Calculated densities of states near the Fermi level for crystals of space group P6_3/mmc that contain carbon

We ran LDA calculations in FLEUR for 9 crystals of space group P6_3/mmc that contain carbon, and the table gives their densities of states near the Fermi level. The geometries were taken from an earlier relaxation with r2SCAN. The mean atomic mass needs no calculation, since the formula already fixes it.

| crystal | mean atomic mass (u) | DOS within 0.2 eV of the Fermi level (states/eV per atom) |
|---|---|---|
| Nb2AlC | 56.20 | 0.41 |
| Nb2PC | 57.20 | 0.33 |
| V2PC | 36.22 | 0.46 |
| Ta2PC | 101.22 | 0.30 |
| V2GeC | 46.63 | 0.66 |
| Nb2GaC | 66.89 | 0.44 |
| Ti2AlC | 33.68 | 0.35 |
| Hf2InC | 120.95 | 0.25 |
| Hf2TlC | 143.34 | 0.26 |

There is a tendency for the density of states near the Fermi level to be lower in crystals whose mean atomic mass is higher. An exception appears with V2GeC (mean atomic mass 46.63 u, density of states near the Fermi level 0.66 states/eV per atom) and Ti2AlC (mean atomic mass 33.68 u, density of states near the Fermi level 0.35 states/eV per atom): the crystal with the higher mean atomic mass, V2GeC, has the higher density of states near the Fermi level. The density of states near the Fermi level drops steadily along V2PC 0.46 states/eV per atom, Nb2PC 0.33 states/eV per atom, Ta2PC 0.30 states/eV per atom, where a single element is replaced by the next one down its group.